**Crystals of three elements: elastic constant C33, density and shear modulus**

Below are elastic constant C33, density and shear modulus of 9 crystals of three elements. The values come from SevenNet-l3i5+D3(BJ) calculations run in SevenNet 0.13.0.

| crystal | structure | C33 (GPa) | density (g/cm³) | shear modulus (GPa) |
|---|---|---|---|---|
| TiSi4C5 | R3m | 368.97 | 3.405 | 55.80 |
| ScAl3O6 | R3 | 355.03 | 3.972 | 116.53 |
| LuYO3 | P3m1 | 167.31 | 7.942 | 42.95 |
| CdHgS2 | P3m1 | 83.89 | 6.087 | 12.37 |
| AgInTe2 | I-42d | 47.24 | 5.935 | 9.56 |
| Zr2SeS3 | P3m1 | 45.92 | 4.331 | 21.35 |
| GaInSe2 | P-6m2 | 43.58 | 5.220 | 12.06 |
| GeSeS | P3m1 | 33.08 | 5.019 | 20.20 |
| Rb3W2Cl9 | P6_3/mmc | 26.91 | 4.187 | 6.39 |

- Shear modulus and elastic constant C33 tend to rise together: where shear modulus is higher, elastic constant C33 is usually higher.
- The tendency does not hold for GeSeS and AgInTe2. Despite a higher shear modulus (20.20 GPa against 9.56 GPa), GeSeS has a lower elastic constant C33, 33.08 GPa against 47.24 GPa.
- Elastic constant C33 is highest for TiSi4C5, at 368.97 GPa, and lowest for Rb3W2Cl9, at 26.91 GPa.
- Averaged over the 3 crystals that contain selenium, elastic constant C33 is 40.86 GPa. Over the remaining crystals it is 174.89 GPa.